Table of mean nearest-neighbour distance and formation energy for crystals of four elements

For 16 crystals of four elements, the table gives the mean nearest-neighbour distance and formation energy as calculated with PBE in GPAW. The mean atomic mass is not a calculated result. It follows from the formula.

| crystal | structure | mean nearest-neighbour distance (Å) | mean atomic mass (u) | formation energy (eV/atom) |
|---|---|---|---|---|
| ScInSnC2 | P-4m2 | 2.43 | 61 | 0.74 |
| Si5Ge3SnC3 | P3m1 | 2.09 | 43 | 0.40 |
| YTaCu8Ag2 | R3m | 2.59 | 83 | −0.07 |
| Ni4CuAgSn2 | R-3m | 2.57 | 80 | −0.08 |
| Zr2TiVSi4 | Pmmm | 2.60 | 49 | −0.44 |
| Zn3HgSeS3 | P3m1 | 2.41 | 71 | −0.61 |
| Hf2TiMoSi2 | P2_1/m | 2.62 | 93 | −0.72 |
| Cs2Rb2PCl | R-3m | 3.47 | 84 | −0.77 |
| Hf2Ti3NbC6 | C2/m | 2.21 | 55 | −0.86 |
| Ba6SiGeI4 | Fdd2 | 3.39 | 119 | −1.25 |
| Sb2AsPO10 | C2 | 1.72 | 36 | −1.44 |
| TiSnPb2O6 | I4mm | 2.04 | 68 | −1.82 |
| SrCeCuO4 | I4mm | 2.08 | 51 | −2.28 |
| CaZrSO2 | P4/mmm | 2.33 | 39 | −2.62 |
| SrTi2PbO6 | P4/mmm | 2.14 | 49 | −2.69 |
| Ba2ZrNbO6 | P4/mmm | 2.24 | 55 | −3.04 |

The mean nearest-neighbour distance and the mean atomic mass tend to rise together. CaZrSO2 and TiSnPb2O6 run against this tendency. CaZrSO2 has the larger mean nearest-neighbour distance, 2.33 Å against 2.04 Å, but its mean atomic mass, 39 u, is lower than the 68 u of TiSnPb2O6.